The table below lists outward shift of the neighbours and defect formation energy for 10 point defects in crystals that contain selenium. All values were calculated with PBE+D3(BJ) in GPAW.

| crystal | crystal structure | defect | mean outward shift of neighbours (Å) | defect formation energy (eV) |
|---|---|---|---|---|
| Ga4TeSe3 | P3m1 | Te vacancy, cell of 31 atoms | −0.31 | 1.9 |
| Ga3InTeSe3 | P1 | Se vacancy (site 6 of 6), cell of 31 atoms | −0.29 | 2.1 |
| Al2SeS | P-6m2 | Se vacancy, cell of 31 atoms | −0.26 | 3.0 |
| WSeS | P-3m1 | Se vacancy, cell of 23 atoms | −0.07 | 3.0 |
| Hf2Se3S | P-3m1 | S-on-Se antisite (site 1 of 3), cell of 36 atoms | −0.03 | −0.6 |
| Mo4Te2Se3S3 | Pm | Se vacancy (site 1 of 3), cell of 23 atoms | −0.03 | 3.0 |
| TaNbSe3S | P3m1 | Nb vacancy, cell of 23 atoms | 0.02 | 5.0 |
| GaSe | P6_3/mmc | Ga-on-Se antisite, cell of 32 atoms | 0.07 | 4.0 |
| WMoSe4 | P-3m1 | Se-on-W antisite, cell of 36 atoms | 0.13 | 4.7 |
| Hf2SeS3 | P3m1 | Hf vacancy (next to 6 S), cell of 23 atoms | 0.25 | 7.6 |

The highest defect formation energy belongs to the Hf vacancy in Hf2SeS3, with 7.6 eV. The lowest belongs to the S-on-Se antisite in Hf2Se3S, with −0.6 eV. Crystals with a larger outward shift of the neighbours mostly have a higher defect formation energy as well. It is a tendency, not a strict rule. Against this, the S-on-Se antisite in Hf2Se3S has a larger outward shift of the neighbours than the Se vacancy in Al2SeS (−0.03 Å against −0.26 Å). Its defect formation energy, −0.6 eV, is lower than that of the Se vacancy in Al2SeS, 3.0 eV. The defect energies refer to exchange of atoms with the pure elements. The defects themselves are neutral.